### Computed values of band gap and ionisation energy for films that contain silicon

The table below lists the band gap and ionisation energy of 14 films that contain silicon, all of which were calculated with HSE06@PBE in GPAW 26.7.0. Before these calculations, the structures of the crystals had been relaxed with a different method, PBEsol.

```
crystal         crystal structure              film  band gap (eV)  ionisation energy (eV)
Y2HfSiO7(010)                  Cm             9.2 Å           5.50                   6.978
LiSiNO(100)                Pca2_1             7.8 Å           5.01                   7.007
LaNbSi2O8(100)              I-4m2             6.9 Å           4.54                   8.358
SiGeO4(001)                P2_1/c             9.4 Å           4.49                   8.542
Si3Ge(11-20)                 P3m1   3.9 Å, H-capped           3.67                   6.011
SrSiN2(010)                P2_1/c            10.9 Å           3.19                   4.451
SiC(110)              zinc blende   7.7 Å, H-capped           3.03                   5.734
HfSiO4(010)                  Cmmm             9.8 Å           3.01                   8.087
Si5Ge(100)                  I-4m2   5.8 Å, H-capped           2.19                   5.191
HfSiC2(11-20)                P3m1             8.3 Å           1.77                   4.420
SiGe(100)                    C2/c   9.6 Å, H-capped           1.68                   4.958
SiSn(110)             zinc blende  12.7 Å, H-capped           1.51                   4.759
SiGe3(10-10)               P6_3mc  10.3 Å, H-capped           1.40                   4.748
SiGe5(010)                   Imm2  18.0 Å, H-capped           1.18                   4.633
```

The two ends of the range of ionisation energy are SiGeO4(001), with the highest ionisation energy of 8.542 eV, and HfSiC2(11-20), with the lowest ionisation energy of 4.420 eV. There is a tendency in the table for a larger band gap to go together with a higher ionisation energy, even if not every crystal fits it. An example that breaks the trend is SrSiN2(010), whose band gap of 3.19 eV is larger than the 1.68 eV of SiGe(100), but whose ionisation energy of 4.451 eV is lower than the 4.958 eV of SiGe(100).